### Films that contain sulfur: minimum direct gap, ionisation energy, mean nearest-neighbour distance and electron affinity

For 14 films that contain sulfur, the minimum direct gap, ionisation energy, mean nearest-neighbour distance and electron affinity were computed with PBEsol, using GPAW. The results are given in the table.

```
crystal         crystal structure                    film  minimum direct gap (eV)  ionisation energy (eV)  mean nearest-neighbour distance (Å)  electron affinity (eV)
MgCdSeS(11-20)                R3m                   4.2 Å                    2.613                   6.234                                2.428                     3.6
Zn2CdS3(110)               Cmc2_1                  11.7 Å                    2.110                   6.039                                2.318                     3.9
BaZnSO(100)                  Cmcm                   9.8 Å                    2.010                   4.558                                2.214                     2.5
InBiS3(010)                P2_1/m                   7.7 Å                    1.872                   5.656                                2.500                     3.9
ZnCdSeS(11-20)                R3m                   6.1 Å                    1.825                   5.788                                2.354                     4.0
Zn3HgS4(010)                   Cm                   9.6 Å                    1.822                   5.932                                2.310                     4.1
Cd2SeS(100)                Pmn2_1                   8.4 Å                    1.505                   5.842                                2.501                     4.3
CdHgS2(100)                Pmn2_1                   8.3 Å                    1.389                   5.912                                2.475                     4.5
Na3LiS4(11-20)              P-6m2                  10.8 Å                    1.118                   4.194                                2.421                     3.1
GaCuTeS(11-20)                R3m                   7.9 Å                    1.076                   4.849                                2.325                     4.1
Cd3Te2S(110)                    –  14 Å, S at the surface                    0.827                   5.359                                2.649                     4.5
Hg2TeS(11-20)                 R3m                   6.6 Å                    0.816                   5.191                                2.575                     4.4
Hg2SeS(110)                     –   9 Å, S at the surface                    0.576                   5.533                                2.529                     5.0
InCuTeS(11-20)                R3m                   8.4 Å                    0.176                   4.862                                2.399                     4.7
```

The electron affinity and the minimum direct gap tend to move in opposite directions here: a larger electron affinity usually comes with a smaller minimum direct gap. Compare ZnCdSeS(11-20) with Na3LiS4(11-20). Although ZnCdSeS(11-20) has the larger electron affinity (4.0 eV versus 3.1 eV), its minimum direct gap of 1.825 eV is larger than the 1.118 eV of Na3LiS4(11-20). The same kind of deviation appears when MgCdSeS(11-20) is compared with BaZnSO(100). The electron affinity is larger for MgCdSeS(11-20) than for BaZnSO(100), at 3.6 eV and 2.5 eV respectively, whereas the minimum direct gap is larger for MgCdSeS(11-20) than for BaZnSO(100), at 2.613 eV against 2.010 eV. If we separate out the 4 crystals that contain tellurium, their mean minimum direct gap comes to 0.724 eV, against 1.684 eV for the rest.